This brief covers 9 crystals of four elements. Their bulk modulus and elastic constant C44, as listed in the table, were calculated with MACE-MPA-0 in MACE. The mean atomic mass is not a calculated result but follows directly from the chemical formula.

```
crystal     structure  bulk modulus (GPa)  C44 (GPa)  mean atomic mass (u)
Mg4PbBi2P2     P4/mmm                  42          8                  87.1
CdSnPb2Se4        R3m                  48         22                 120.2
Li4Au2SnPb        R3m                  51         18                  93.5
Al3CuP2Se2      P-4m2                  75         42                  45.5
Ca2CuSbO4      P4/mmm                  92         11                  41.2
AlIn5PN5         P3m1                 109         25                  58.5
TiAlCuRh         P4mm                 153         80                  60.3
CoPdRu2Si8        R3m                 156         29                  49.3
Ba3HfTi2O9      P-3m1                 163         95                  55.3
```

The highest elastic constant C44 in the table belongs to Ba3HfTi2O9 (95 GPa). The lowest belongs to Mg4PbBi2P2 (8 GPa). As a rule, though not without exception, the crystals with a higher bulk modulus also show a higher elastic constant C44. Ca2CuSbO4 and CdSnPb2Se4 run against this tendency. The bulk modulus of Ca2CuSbO4 is higher (92 GPa against 48 GPa), yet its elastic constant C44 is lower (11 GPa against 22 GPa). TiAlCuRh (bulk modulus 153 GPa, elastic constant C44 80 GPa) and CoPdRu2Si8 (bulk modulus 156 GPa, elastic constant C44 29 GPa) are nearly matched in the first property and distinct in the second.